# Effective hole mass, band gap and effective electron mass of crystals of four elements

This table holds effective hole mass, band gap and effective electron mass for 11 crystals of four elements. The values come from PW91 calculations run in Quantum ESPRESSO. All structures used here come from a prior relaxation with PBE. The column for mean atomic mass is taken from the formula, not from the calculations. As usual for PW91, the calculated band gaps are likely smaller than the measured ones.

```
crystal	mean atomic mass (u)	hole mass (mₑ)	band gap (eV)	electron mass (mₑ)
Y3Sc2GaN6 (P3m1)	42.53	0.526	0.39	0.290
NbAu3Se3S (R3m)	119.10	0.460	0.40	0.205
NbAu3Se2S2 (Cmm2)	113.23	0.482	0.41	0.217
NbAu3SeS3 (R3m)	107.37	0.506	0.43	0.229
ScInCu2O4 (P-3m1)	43.86	2.881	0.62	0.490
ZnPbTeSe (P3m1)	119.79	0.393	0.73	0.397
Zn3GaInO6 (R3m)	43.33	0.917	0.98	0.174
ZnBeTeSe (P3m1)	70.24	0.325	1.27	0.145
AlAgSeS (Cc)	61.47	0.489	1.42	0.167
Zr2HfTiO8 (Cm)	44.73	3.504	2.86	1.038
LaScAl2O6 (P-3m1)	33.38	1.757	3.54	0.420
```

There is a tendency for the effective hole mass to be larger in crystals whose effective electron mass is larger. Compare ZnPbTeSe with Zn3GaInO6. With 0.397 mₑ, ZnPbTeSe has a larger effective electron mass than Zn3GaInO6 (0.174 mₑ), and still its effective hole mass of 0.393 mₑ is smaller than that of Zn3GaInO6, which is 0.917 mₑ.